Scope: 16 crystals that contain aluminium. Quantities: volume per atom and density. Method: PW91, run in GPAW 26.7.0. The mean atomic mass is not a calculated result. It follows from the chemical formula. With PW91, volumes usually come out slightly above measured values, which makes densities slightly too low.

```
crystal        structure  mean atomic mass (u)  volume per atom (Å³)  density (g/cm³)
NaAlO2             Fd-3m                    20                16.199             2.10
LiAl3         Cu3Au type                    22                16.439             2.22
ScAlO3               R3c                    24                10.033             3.97
KAlO2              Fd-3m                    25                16.529             2.46
TiAlSi              Fdd2                    34                15.463             3.68
Ti4Al3Si4Ge           C2                    38                15.399             4.11
InAlN2            P4/mmm                    42                10.981             6.42
CsAlO2             Fd-3m                    48                17.343             4.59
AlNiCu              I4mm                    50                12.198             6.77
AlIn2N3            I-4m2                    50                13.965             5.92
AlAs         zinc blende                    51                23.497             3.60
AlInAsP             Pmm2                    62                24.707             4.16
AlGaSbAs             R3m                    73                26.632             4.57
AlGaSbAs            Pmm2                    73                26.695             4.56
AlGa2Sb3            P3m1                    89                29.889             4.92
Al3Pt2             P-3m1                    94                16.355             9.57
```

The mean atomic mass and the density tend to rise together. Where the mean atomic mass is higher, the density is mostly higher. The tendency does not hold for AlInAsP and InAlN2. Although AlInAsP has the higher mean atomic mass, 62 u against 42 u, its density of 4.16 g/cm³ is lower than the 6.42 g/cm³ of InAlN2. Although the atoms of AlInAsP are heavier than those of InAlN2, AlInAsP has the lower density. Its volume per atom is 24.707 Å³, against 10.981 Å³ for InAlN2. Since density is mean atomic mass divided by volume per atom, this volume difference accounts for the result. The extremes of density are 9.57 g/cm³ for Al3Pt2 and 2.10 g/cm³ for NaAlO2. The 4 crystals that contain oxygen have a mean density of 3.28 g/cm³. The others average 5.04 g/cm³. AlNiCu and AlAs have nearly the same mean atomic mass (50 u and 51 u) but clearly different densities (6.77 g/cm³ and 3.60 g/cm³).